## The electron affinity, minimum direct gap and ionisation energy of films that contain selenium

Below are calculated electron affinity, minimum direct gap and ionisation energy for 9 films that contain selenium. The calculations used HSE06 and ran in VASP. These calculations start from structures that were already relaxed with r2SCAN.

```
crystal,crystal structure,film,electron affinity (eV),minimum direct gap (eV),ionisation energy (eV)
Sc2Ge2Te4Se(010),Cm,5.8 Å,3.4,2.3,5.5
Ag2HgGeSe4(100),I-42m,14.7 Å,5.3,1.2,6.4
Zn5Te4Se(010),Cm,6.4 Å,3.4,2.7,5.8
Al2CuAsSe2(100),I-4m2,7.9 Å,4.2,1.0,5.0
SnSe(001),rock salt,15.0 Å,3.7,0.4,4.1
MgSe(11-20),–,"8 Å, Se at the surface",3.1,3.9,6.9
Hg5TeSe4(100),I-4m2,4.4 Å,3.9,1.7,5.7
CdHg2Te2Se(11-20),P3m1,9.2 Å,4.1,1.5,5.6
InAgSe2(110),I-42d,4.3 Å,3.7,2.9,6.5
```

There is a clear trend. A higher ionisation energy tends to come with a larger minimum direct gap. A few crystals may break it. Not every crystal fits. Ag2HgGeSe4(100) has a higher ionisation energy than Sc2Ge2Te4Se(010), 6.4 eV against 5.5 eV. Yet its minimum direct gap is smaller, 1.2 eV against 2.3 eV. Ag2HgGeSe4(100) and InAgSe2(110) have nearly the same ionisation energy, 6.4 eV and 6.5 eV. Their minimum direct gap differs clearly, though: 1.2 eV against 2.9 eV.